## Volume per atom, density and band gap of crystals that contain iodine

For 9 crystals that contain iodine, volume per atom, density and band gap were calculated with r2SCAN+D3(BJ) using GPAW 26.7.0. The results are listed below. The mean atomic mass is not a calculated result. It follows from the formula.

```
crystal   structure  volume per atom (Å³)  mean atomic mass (u)  density (g/cm³)  band gap (eV)
CsI       CsCl type                  47.7                 129.9              4.5          4.617
BaI2      CdI2 type                  52.4                 130.4              4.1          3.964
PbI2         P6_3mc                  43.0                 153.7              5.9          2.642
NaAg3I4       P-43m                  36.9                 106.8              4.8          2.293
HgI2         Cmc2_1                  39.9                 151.5              6.3          2.125
AuI        P4_2/ncm                  32.5                 161.9              8.3          1.650
HgIBr         P-4m2                  37.1                 135.8              6.1          1.306
BiI       CsCl type                  32.3                 167.9              8.6          0.000
ReMoP2I2     Pmc2_1                  22.6                  99.7              7.3          0.000
```

In most pairs of crystals, the one with the larger band gap also has the larger volume per atom. An exception: CsI has a band gap of 4.617 eV against 3.964 eV for BaI2, so the larger value, but a volume per atom of 47.7 Å³ against 52.4 Å³, which is smaller.